Using SIESTA 5.4.2 with PBE+U, I obtained ionisation energy, band gap and electron affinity for 8 films that contain titanium. These are listed in the table. I took the crystal structures from a previous relaxation with PBEsol.

<table>
<tr><th>crystal</th><th>crystal structure</th><th>film</th><th>ionisation energy (eV)</th><th>band gap (eV)</th><th>electron affinity (eV)</th></tr>
<tr><td>ZrTiO4(100)</td><td>Pmn2_1</td><td>3.9 Å</td><td>7.279</td><td>4.421</td><td>2.86</td></tr>
<tr><td>HfTiO4(110)</td><td>C2/m</td><td>3.6 Å</td><td>7.429</td><td>4.193</td><td>3.24</td></tr>
<tr><td>Sr2HfTiO6(100)</td><td>I4/m</td><td>5.6 Å</td><td>4.987</td><td>3.891</td><td>1.10</td></tr>
<tr><td>Sr2ZrTiO6(100)</td><td>I4/m</td><td>8.4 Å</td><td>5.806</td><td>3.209</td><td>2.60</td></tr>
<tr><td>TiO2(010)</td><td>Pbca</td><td>9.2 Å</td><td>7.796</td><td>3.068</td><td>4.73</td></tr>
<tr><td>TiGeO4(010)</td><td>Cmmm</td><td>6.4 Å</td><td>7.721</td><td>2.209</td><td>5.51</td></tr>
<tr><td>Ti5S2O8(001)</td><td>–</td><td>12 Å, S at the surface</td><td>6.581</td><td>1.239</td><td>5.34</td></tr>
<tr><td>Ti5Se2O8(001)</td><td>–</td><td>12 Å, Se at the surface</td><td>6.011</td><td>0.747</td><td>5.26</td></tr>
</table>

- I find the largest band gap for ZrTiO4(100) (4.421 eV) and the smallest for Ti5Se2O8(001) (0.747 eV).
- The electron affinity and the band gap tend to move in opposite directions: a larger electron affinity usually comes with a smaller band gap.
- This does not hold for ZrTiO4(100) and Sr2HfTiO6(100). Although ZrTiO4(100) has the larger electron affinity (2.86 eV against 1.10 eV), its band gap of 4.421 eV is larger than that of Sr2HfTiO6(100), 3.891 eV.